Below are Poisson's ratio and density for 17 crystals of four elements. Every value is a calculated result. The calculations used MACE-MPA-0 and were run in MACE 0.3.16.

```
crystal     structure  Poisson's ratio  density (g/cm³)
Ta4SnPbC4        P3m1           0.4098            10.91
Zr2TaNbN4       P-6m2           0.2813             9.34
Gd4BiSbO4      P4/mmm           0.3053             8.18
HfSiGe2O8        Cmmm           0.2481             6.69
GaAgHg2Te4      I-42m           0.3326             6.54
ZrHf2NbO8          P2           0.3815             6.54
Y2Fe3CoB4        C222           0.2416             6.05
Cd2GeSn2O8       C2/m           0.3520             5.94
Al3InCd2O8       R-3m           0.3133             5.60
YScIn2O6        P-3m1           0.3382             5.45
YSc3InN5         Imm2           0.2145             5.44
SrAl2SnO6          R3           0.2775             5.32
ZrNbGe2O6        Amm2           0.3593             4.86
Ba3SrI4O2          Cm           0.3321             4.77
KCeTiO4        P4/nmm           0.2802             4.76
Mg2SiGeN4          Pc           0.2524             3.70
KNa2CuO2         I4mm           0.4030             2.84
```

The highest density in the table is that of Ta4SnPbC4, 10.91 g/cm³. The lowest is that of KNa2CuO2, 2.84 g/cm³. The Poisson's ratio does not follow the density in any clear way here. Compare Y2Fe3CoB4 with Cd2GeSn2O8. Their density values, 6.05 g/cm³ and 5.94 g/cm³, are nearly the same. Their Poisson's ratio values, 0.2416 and 0.3520, are clearly different.